## Computed density of states near the Fermi level and maximum atomic spin moment for a set of films with (0001) faces that contain cobalt

We start with 9 films with (0001) faces that contain cobalt. Their density of states near the Fermi level and maximum atomic spin moment were calculated with PBEsol in VASP 6.6.1, and the table shows the results.

```
crystal	crystal structure	film	DOS within 0.2 eV of the Fermi level (states/eV per atom)	max. spin moment of an atom (μB)
Co2Ni3(0001)	–	10 Å, Co at the surface	1.39	1.753
Co2Ni(0001)	CdI2 type	18.0 Å	1.10	1.731
CoPd(0001)	–	8 Å, Pd at the surface	0.99	1.704
Co3Ni2(0001)	–	10 Å, Ni at the surface	1.22	1.653
Co2Ir(0001)	–	12 Å, Ir at the surface	1.05	1.652
Co(0001)	P6_3/mmc	6.0 Å	1.18	1.651
Co3Cu2(0001)	–	10 Å, Cu at the surface	0.82	1.597
Al2CoCu2(0001)	–	10 Å, Co at the surface	0.86	1.357
TaCo3(0001)	–	10 Å, Co at the surface	0.91	1.075
```

Crystals with a higher density of states near the Fermi level tend to have a larger maximum atomic spin moment as well, although the trend is not strict. Co(0001) and CoPd(0001) are an example that does not fit. Although the density of states near the Fermi level of Co(0001) is higher (1.18 states/eV per atom, versus 0.99 states/eV per atom for CoPd(0001)), its maximum atomic spin moment is smaller (1.651 μB, versus 1.704 μB). At one end of the range is Co2Ni3(0001), whose maximum atomic spin moment is largest in the table at 1.753 μB, and at the other end is TaCo3(0001), whose maximum atomic spin moment is smallest, at 1.075 μB. Averaged over the 3 crystals that contain nickel, the maximum atomic spin moment is 1.712 μB. For the remaining crystals the average is 1.506 μB.